## Properties of point defects in crystals that contain fluorine: gap between filled and empty levels and maximum atomic spin moment

For 6 point defects in crystals that contain fluorine, the gap between filled and empty levels and maximum atomic spin moment were calculated with revPBE, using SIESTA 5.4.2, and are collected in the table. The crystal structures had been relaxed beforehand with PBE.

| crystal | crystal structure | defect | gap between filled and empty levels (eV) | max. spin moment of an atom (μB) |
|---|---|---|---|---|
| BaIF | P4/nmm | Te-doped, cell of 24 atoms | 0.217 | 0.74 |
| KBe2BO3F2 | R32 | Si-doped, cell of 36 atoms | 2.054 | 0.58 |
| CaSnF6 | R-3 | In-doped, cell of 32 atoms | 0.000 | 0.14 |
| CaMnF4 | I4/mcm | Ba-doped, cell of 24 atoms | 2.580 | 4.67 |
| MnZnF4 | Cmmm | F vacancy (next to 2 Mn and 1 Zn), cell of 23 atoms | 0.662 | 4.64 |
| KAuF4 | I4/mcm | Se-doped, cell of 24 atoms | 0.277 | 0.77 |

The largest gap between filled and empty levels in the table is found for Ba-doped CaMnF4 (2.580 eV), the smallest for In-doped CaSnF6 (0.000 eV). Crystals with a larger maximum atomic spin moment mostly have a larger gap between filled and empty levels as well. One exception is given by Se-doped KAuF4 and Si-doped KBe2BO3F2, with values of maximum atomic spin moment of 0.77 μB and 0.58 μB and values of gap between filled and empty levels of 0.277 eV and 2.054 eV. Here the crystal with the larger maximum atomic spin moment, Se-doped KAuF4, has the smaller gap between filled and empty levels.